Below, 16 point defects in crystals that contain manganese with their substitution energy and change in volume per atom, each value calculated at the PBE level in VASP 6.6.1.

| crystal | crystal structure | defect | substitution energy (eV) | change in volume (%) |
|---|---|---|---|---|
| CaLi3MnN3 | R-3 | Sb-doped, cell of 32 atoms | 3.95 | 1.62 |
| LiNbMnO4 | P4_322 | N-doped, cell of 28 atoms | 3.54 | -1.03 |
| MnPt3 | Cu3Au type | Au-doped, cell of 32 atoms | 1.73 | 0.77 |
| MnF2 | P4_2/mnm | Fe-doped, cell of 24 atoms | 1.39 | -1.01 |
| HfMnBe24 | C2/m | Ge-doped, cell of 26 atoms | 0.89 | 3.98 |
| Sc2MnSe4 | I4_1/amd | Cr-doped, cell of 28 atoms | 0.88 | -0.27 |
| MnZn | CsCl type | Cd-doped, cell of 32 atoms | 0.75 | 1.88 |
| Mn2ZnSe4 | I4_1/amd | Cu-doped, cell of 28 atoms | 0.51 | -1.61 |
| MnS | rock salt | Se-doped, cell of 32 atoms | 0.38 | 1.07 |
| Mn2As | P4/nmm | Ge-doped, cell of 24 atoms | 0.28 | 0.22 |
| MnTe | NiAs type | Zn-doped, −3% biaxial strain in the (0001) plane, cell of 36 atoms | 0.27 | 0.32 |
| Mn4Al11 | P-1 | Mo-doped, cell of 30 atoms | 0.26 | 2.23 |
| MnCoSb | half-Heusler | Ni-doped, cell of 24 atoms | -0.32 | 0.42 |
| Mn2BiSbO6 | R3 | Cr-doped, cell of 30 atoms | -0.54 | -0.62 |
| Mg2Mn2N | Cmmm | Cd-doped, cell of 30 atoms | -1.19 | 1.20 |
| Li2NbMn3O8 | C2/m | Mg-doped, cell of 28 atoms | -2.36 | -1.11 |

There is no discernible trend of substitution energy with change in volume per atom among these entries. The largest change in volume per atom in the table belongs to Ge-doped HfMnBe24 (3.98 %), the smallest to Cu-doped Mn2ZnSe4 (-1.61 %). 3 of the crystals contain oxygen. Their mean change in volume per atom is -0.92 %, compared with 0.83 % for the rest.

Only neutral defects are considered, and their energies take the pure elements as the source and sink of atoms.